Computed mean nearest-neighbour distance and surface energy of films with (101) faces

This table holds the mean nearest-neighbour distance and surface energy that I calculated for 9 films with (101) faces. The calculations were done with SevenNet-0+D3(BJ) in SevenNet.

| crystal | crystal structure | film | mean nearest-neighbour distance (Å) | surface energy (J/m²) |
|---|---|---|---|---|
| BeO(101) | P4_2/mnm | 11.6 Å | 1.574 | 2.02 |
| TiO2(101) | P4_2/mnm | 9.9 Å | 1.849 | 1.21 |
| Li4WO4(101) | I4/m | 11.6 Å | 1.911 | 0.69 |
| SnO2(101) | rutile | 5.3 Å | 2.022 | 1.55 |
| MgZnO2(101) | I4_1/amd | 7.7 Å | 2.038 | 1.65 |
| ZrO2(101) | P4_2/nmc | 8.8 Å | 2.095 | 1.29 |
| Ba3In2O6(101) | I4/mmm | 4.1 Å | 2.264 | 0.81 |
| Bi2SeO2(101) | I4/mmm | 7.5 Å | 2.355 | 0.68 |
| Ca4SiGe(101) | P4/mmm | 4.1 Å | 3.060 | 0.61 |

I find the highest surface energy for BeO(101) (2.02 J/m²) and the lowest for Ca4SiGe(101) (0.61 J/m²). The surface energy and the mean nearest-neighbour distance tend to move in opposite directions: a higher surface energy usually comes with a smaller mean nearest-neighbour distance. An exception is MgZnO2(101): its surface energy (1.65 J/m²) is higher than that of TiO2(101) (1.21 J/m²), yet its mean nearest-neighbour distance (2.038 Å) is larger than that of TiO2(101) (1.849 Å). I also find the tendency broken by ZrO2(101) and Li4WO4(101). The surface energy of ZrO2(101) is higher, 1.29 J/m² compared with 0.69 J/m², but its mean nearest-neighbour distance of 2.095 Å is larger than the 1.911 Å of Li4WO4(101).